Table of change in volume per atom, substitution energy and distance to the site's neighbours: carbon-doped crystals

For 9 carbon-doped crystals, change in volume per atom, substitution energy and distance to the site's neighbours were calculated with SevenNet-0 in SevenNet 0.13.0, and the table gives the results.

| crystal | crystal structure | defect | change in volume (%) | substitution energy (eV) | mean distance to neighbours (Å) |
|---|---|---|---|---|---|
| Hf6O | P-31c | C-doped, cell of 42 atoms | 0.291 | 3.91 | 2.285 |
| AlN | wurtzite | C-doped, cell of 36 atoms | 0.858 | 3.80 | 1.936 |
| InP | rock salt | C-doped, cell of 32 atoms | −1.008 | 3.63 | 2.557 |
| ScAl5N6 | Cm | C-doped, cell of 36 atoms | 0.725 | 3.42 | 1.974 |
| GaAlN2 | R3m | C-doped, cell of 28 atoms | 0.824 | 3.21 | 1.954 |
| La2PN | R-3m | C-doped, +1% biaxial strain in the (0001) plane, cell of 28 atoms | 0.503 | 2.94 | 2.736 |
| Ga5InN6 | P3m1 | C-doped, cell of 36 atoms | 0.572 | 2.67 | 1.982 |
| Ge3N4 | I-43d | C-doped, cell of 28 atoms | 0.931 | 2.42 | 1.897 |
| TiN | rock salt | C-doped, cell of 32 atoms | 0.315 | 1.59 | 2.127 |

- The largest change in volume per atom is that of C-doped Ge3N4, at 0.931 %, and the smallest is that of C-doped InP, at −1.008 %.
- Distance to the site's neighbours and change in volume per atom tend to move in opposite directions in this table.
- C-doped La2PN and C-doped Hf6O go against this tendency. The distance to the site's neighbours of C-doped La2PN is 2.736 Å and that of C-doped Hf6O is 2.285 Å, but the change in volume per atom of C-doped La2PN, 0.503 %, is larger than that of C-doped Hf6O, 0.291 %.
- Mean change in volume per atom: 0.802 % for the 3 crystals that contain aluminium, 0.267 % for the others.